The densities of states near the Fermi level given here for 16 crystals of four elements are calculated values (revPBE, GPAW). The calculations used crystal structures that had been relaxed with PBE. Mean atomic masses were computed from the formula of each crystal and are not results of the calculations.

```
crystal             DOS within 0.2 eV of the Fermi level (states/eV per atom)  mean atomic mass (u)
KYPt2Sb2 (Pmm2)                                                          0.34                126.95
Cs2AlCuI6 (P4/mmm)                                                       0.14                111.77
CdPbSeS (Pmm2)                                                           0.04                107.66
CoPt3Si3Ge (Pm)                                                          0.30                100.13
Li4InAuPb2 (R-3m)                                                        0.32                 94.24
Cu2MoSnSe6 (R3)                                                          0.44                 81.56
ZrNiPtSi2 (I-4m2)                                                        0.68                 80.23
HfTaV2Si4 (Pmmm)                                                         0.61                 71.71
BaFe2AsP (I4mm)                                                          0.59                 70.98
Zr2Mo2Si3Ge (Pm)                                                         0.75                 66.40
ZrNiRuSi2 (I-4m2)                                                        0.49                 61.43
AlFeBi2O6 (P4/mmm)                                                       0.32                 59.68
AlGaSbN (Pmm2)                                                           0.31                 58.12
CaNiSO (Pmmm)                                                            0.54                 36.71
NaAgH2O2 (Pm)                                                            0.04                 27.48
LiAgB2C2 (P-3m1)                                                         0.08                 26.74
```

The data give no indication of a systematic dependence of the density of states near the Fermi level on the mean atomic mass. For the 3 crystals that contain zirconium, the mean density of states near the Fermi level is 0.64 states/eV per atom. For the remaining crystals it is 0.31 states/eV per atom.